# Results on volume per atom and density for crystals that contain tantalum

The table below lists the volume per atom and density of 19 crystals that contain tantalum, as calculated with PBE+D3(BJ) in GPAW 26.7.0.

```
crystal      structure  volume per atom (Å³)  density (g/cm³)
Ta2W2Te3Se5       P3m1                  21.9             9.51
TaPtW2Se8        P-6m2                  20.4             9.35
TaTeSe            P3m1                  23.2             9.25
TaBi2SbCl2       P-6m2                  23.9             9.15
TaPtSe4           C2/c                  21.3             8.98
TaSe2           P6_3mc                  21.0             8.94
TaMoTeSe3         P3m1                  21.5             8.24
Ta2SeS3           P3m1                  19.1             7.78
Ta3SeI7         P6_3mc                  30.1             7.57
Ta2Nb2Se7S          Cm                  21.1             7.44
TaNbSe3S          P3m1                  20.2             7.44
Ta2InBiSe8          P2                  24.7             7.38
TaPC2             P3m1                  13.3             7.37
TaPtS4            P2/m                  19.1             7.32
TaNb3Se8          P3m1                  20.7             7.29
Ta3Br8           P-3m1                  25.3             7.06
TaSnSe2S2         P3m1                  21.5             6.72
HfTaVS6           P3m1                  18.9             5.90
TaBiCl8             P2                  29.1             3.84
```

The density ranges from 3.84 g/cm³ for TaBiCl8 to 9.51 g/cm³ for Ta2W2Te3Se5. Within this set of crystals, the density gives no reliable indication of the volume per atom. Throughout, the density is computed from the mean atomic mass and the volume per atom: the former, in u, is divided by the latter, in Å³, and the quotient is multiplied by 1.6605 to yield g/cm³. Whether every one of these crystals can be prepared is not shown by calculations of this kind, and some exist only on paper.